## Results for crystals that contain aluminium: density and Young's modulus

The following 11 crystals that contain aluminium were calculated with GFN1-xTB. The program was tblite. The table shows their density and Young's modulus.

| crystal | structure | density (g/cm³) | Young's modulus (GPa) |
|---|---|---|---|
| Al2InAuP4 | Pmm2 | 4.501 | 47.7 |
| Al2Ga4SbAs5 | P3m1 | 4.769 | 52.0 |
| AlIn3P4 | P3m1 | 4.085 | 71.0 |
| Al2Ga6As7P | P3m1 | 4.593 | 75.0 |
| AlGa7SbAs5P2 | Pm | 4.657 | 77.1 |
| Al3Ga3As4P2 | Pmn2_1 | 4.032 | 79.3 |
| AlGa2In3P6 | P3m1 | 4.013 | 79.6 |
| Al2Ga2As3P | Fmm2 | 4.148 | 81.1 |
| Al5As3P2 | Imm2 | 3.259 | 84.1 |
| AlGa4As3P2 | I-4m2 | 4.301 | 84.6 |
| Al2AsP | Pmn2_1 | 3.093 | 86.3 |

- The Young's modulus and the density tend to move in opposite directions. Where the Young's modulus is higher, the density is mostly lower.
- Compare AlGa4As3P2 and Al3Ga3As4P2. The Young's modulus of AlGa4As3P2 is higher, at 84.6 GPa against 79.3 GPa. Yet its density is higher: 4.301 g/cm³ against 4.032 g/cm³.
- In Young's modulus, Al5As3P2 and AlGa4As3P2 are nearly alike, at 84.1 GPa and 84.6 GPa. In density they differ clearly, at 3.259 g/cm³ and 4.301 g/cm³.
- At the top of the range lies Al2AsP, with a Young's modulus of 86.3 GPa. At the bottom lies Al2InAuP4, with 47.7 GPa.